**Crystals that contain indium, computed volume per atom, effective electron mass and effective hole mass**

The following table contains the volume per atom, effective electron mass and effective hole mass of 14 crystals that contain indium. All values are calculated, using r2SCAN in VASP.

| crystal | structure | volume per atom (Å³) | electron mass (mₑ) | hole mass (mₑ) |
|---|---|---|---|---|
| CsRb3Li2In2Cl12 | R3m | 27.05 | 0.79 | 1.61 |
| MgAl3InCdS8 | R3m | 20.04 | 0.39 | 1.27 |
| ScInN2 | P-4m2 | 15.07 | 0.28 | 1.12 |
| GaIn2N3 | I4/mmm | 11.72 | 0.10 | 0.87 |
| Y3AlInN5 | Imm2 | 13.19 | 0.36 | 0.52 |
| ScGaIn4N6 | Cm | 14.67 | 0.17 | 0.47 |
| GaIn3Te2Se2 | C2 | 30.62 | 0.51 | 0.39 |
| InI | Cmcm | 37.88 | 0.25 | 0.27 |
| AlIn3P4 | Cm | 24.28 | 0.12 | 0.25 |
| Al5In3Sb8 | P3m1 | 31.58 | 0.16 | 0.18 |
| Ga2In2AsP3 | R3m | 23.59 | 0.08 | 0.18 |
| AlIn2As3 | Imm2 | 26.42 | 0.06 | 0.13 |
| In4SbP3 | P-43m | 27.93 | 0.04 | 0.09 |
| AlGaIn2Sb2As2 | Cm | 28.66 | 0.04 | 0.08 |

Of the crystals in the table, 3 contain arsenic. Their mean effective electron mass is 0.06 mₑ, while that of the other crystals is 0.29 mₑ. On the whole, the effective electron mass is larger where the effective hole mass is larger, though the tendency is not strict. The tendency does not hold for GaIn2N3 and InI. Although the effective hole mass of GaIn2N3 is larger (0.87 mₑ, compared with 0.27 mₑ), its effective electron mass of 0.10 mₑ is smaller than the 0.25 mₑ of InI.